Crystals of space group R3m: calculated densities

Using r2SCAN+rVV10 in VASP 6.6.1, we calculated the densities of 8 crystals of space group R3m, which the table below summarizes. Mean atomic masses are obtained from the formula and are not results of the calculations.

```
crystal   mean atomic mass (u)  density (g/cm³)
SbAs                      98.3             6.31
In2TeSe                  109.1             5.56
Mg2SbBr                   62.6             3.24
Ta4Nb3C7                  77.6            11.56
Mg2AsBr                   50.9             3.00
CsPbCl3                   89.3             4.16
Mg2BiBr                   84.4             4.24
Si3Ge                     39.2             3.16
```

Of the crystals in the table, Ta4Nb3C7 has the highest density (11.56 g/cm³) and Mg2AsBr the lowest density (3.00 g/cm³). A higher mean atomic mass is, in most cases, accompanied by a higher density.

Compared with Ta4Nb3C7, In2TeSe has a higher mean atomic mass (109.1 u against 77.6 u) but a lower density (5.56 g/cm³ against 11.56 g/cm³), contrary to the trend. In2TeSe is less dense than Ta4Nb3C7 although its atoms are heavier, because they take up more room (32.582 Å³ per atom against 11.150 Å³). Along the series Mg2AsBr 3.00 g/cm³, Mg2SbBr 3.24 g/cm³, Mg2BiBr 4.24 g/cm³, each step down the group raises the density.